Calculated density and mean nearest-neighbour distance for crystals that contain sulfur

For 20 crystals that contain sulfur, density and mean nearest-neighbour distance as calculated with SevenNet-l3i5+D3(BJ) using SevenNet 0.13.0. The mean atomic mass is not calculated but taken from the formula.

```json
[
  {"crystal": "CSO (R3m)", "mean atomic mass (u)": 20.0, "density (g/cm³)": 1.58, "mean nearest-neighbour distance (Å)": 1.3016},
  {"crystal": "Al2SeS (P-6m2)", "mean atomic mass (u)": 41.2, "density (g/cm³)": 3.01, "mean nearest-neighbour distance (Å)": 2.3847},
  {"crystal": "ScAlGa2S6 (R3)", "mean atomic mass (u)": 40.4, "density (g/cm³)": 3.65, "mean nearest-neighbour distance (Å)": 2.3969},
  {"crystal": "Ga3InS4 (P3m1)", "mean atomic mass (u)": 56.5, "density (g/cm³)": 4.13, "mean nearest-neighbour distance (Å)": 2.3904},
  {"crystal": "CsKSI3Br3 (R3m)", "mean atomic mass (u)": 91.6, "density (g/cm³)": 4.21, "mean nearest-neighbour distance (Å)": 2.8964},
  {"crystal": "ZrSn3S8 (C2/m)", "mean atomic mass (u)": 58.7, "density (g/cm³)": 4.38, "mean nearest-neighbour distance (Å)": 2.5723},
  {"crystal": "RbHf2AlS5O (Amm2)", "mean atomic mass (u)": 64.6, "density (g/cm³)": 4.75, "mean nearest-neighbour distance (Å)": 2.2956},
  {"crystal": "GaIn5Se4S2 (Cm)", "mean atomic mass (u)": 85.3, "density (g/cm³)": 5.10, "mean nearest-neighbour distance (Å)": 2.5595},
  {"crystal": "In4Se3S (P3m1)", "mean atomic mass (u)": 91.0, "density (g/cm³)": 5.22, "mean nearest-neighbour distance (Å)": 2.6254},
  {"crystal": "Zn2CdHgS4 (P3m1)", "mean atomic mass (u)": 71.5, "density (g/cm³)": 5.29, "mean nearest-neighbour distance (Å)": 2.3920},
  {"crystal": "Ag2S (Pn-3m)", "mean atomic mass (u)": 82.6, "density (g/cm³)": 5.31, "mean nearest-neighbour distance (Å)": 2.3252},
  {"crystal": "Mo4TeSeS6 (Pm)", "mean atomic mass (u)": 65.2, "density (g/cm³)": 5.86, "mean nearest-neighbour distance (Å)": 2.4384},
  {"crystal": "HfS2 (R-3m)", "mean atomic mass (u)": 80.9, "density (g/cm³)": 6.09, "mean nearest-neighbour distance (Å)": 2.5376},
  {"crystal": "TiPtSe2S2 (Pm)", "mean atomic mass (u)": 77.5, "density (g/cm³)": 6.66, "mean nearest-neighbour distance (Å)": 2.4300},
  {"crystal": "BiSbTe2S (C2/m)", "mean atomic mass (u)": 123.6, "density (g/cm³)": 6.68, "mean nearest-neighbour distance (Å)": 2.8641},
  {"crystal": "WMo2Se2S4 (Cm)", "mean atomic mass (u)": 73.5, "density (g/cm³)": 6.78, "mean nearest-neighbour distance (Å)": 2.4326},
  {"crystal": "WMoSe2S2 (Cm)", "mean atomic mass (u)": 83.6, "density (g/cm³)": 7.48, "mean nearest-neighbour distance (Å)": 2.4516},
  {"crystal": "Bi4Se5S (Pm)", "mean atomic mass (u)": 126.3, "density (g/cm³)": 7.55, "mean nearest-neighbour distance (Å)": 2.8597},
  {"crystal": "WS2 (P6_3/mmc)", "mean atomic mass (u)": 82.7, "density (g/cm³)": 7.84, "mean nearest-neighbour distance (Å)": 2.4090},
  {"crystal": "ReTeS (F-43m)", "mean atomic mass (u)": 115.3, "density (g/cm³)": 9.19, "mean nearest-neighbour distance (Å)": 2.4940}
]
```

Crystals with a larger mean nearest-neighbour distance mostly have a higher mean atomic mass. Against the trend, ZrSn3S8 has a larger mean nearest-neighbour distance than WS2, 2.5723 Å against 2.4090 Å, while its mean atomic mass of 58.7 u is lower than the 82.7 u of WS2. Likewise, Mo4TeSeS6 has a larger mean nearest-neighbour distance than Ag2S (2.4384 Å against 2.3252 Å) but a lower mean atomic mass (65.2 u against 82.6 u).